For 9 crystals of space group I-4 we calculated the static permittivity and Young's modulus with PBEsol in VASP, and the results are in the table below.

```
crystal     static relative permittivity  Young's modulus (GPa)
HgAl2Se4                              11                  51.20
ZrSi4C5                               15                 253.86
GeCS4                                  9                  60.78
HfTiS4                                 9                  18.89
CaAl2S4                               10                  47.09
CaAl2Se4                              11                  39.70
ZrHfSiGeO8                            17                 264.34
CdSO4                                  5                   9.92
WMoPb2O8                              24                  70.02
```

ZrHfSiGeO8 comes out with the highest Young's modulus, at 264.34 GPa, while CdSO4 has the lowest Young's modulus, at 9.92 GPa. On the whole, the static permittivity and the Young's modulus go up together: a higher static permittivity tends to come with a higher Young's modulus.

The trend breaks for CaAl2Se4 and GeCS4. CaAl2Se4 has a static permittivity of 11 and GeCS4 one of 9, yet the Young's modulus is 39.70 GPa for CaAl2Se4 and 60.78 GPa for GeCS4, so lower for CaAl2Se4. Crystals that contain sulfur (4 of them) have a mean Young's modulus of 34.17 GPa, compared with 135.82 GPa for the others.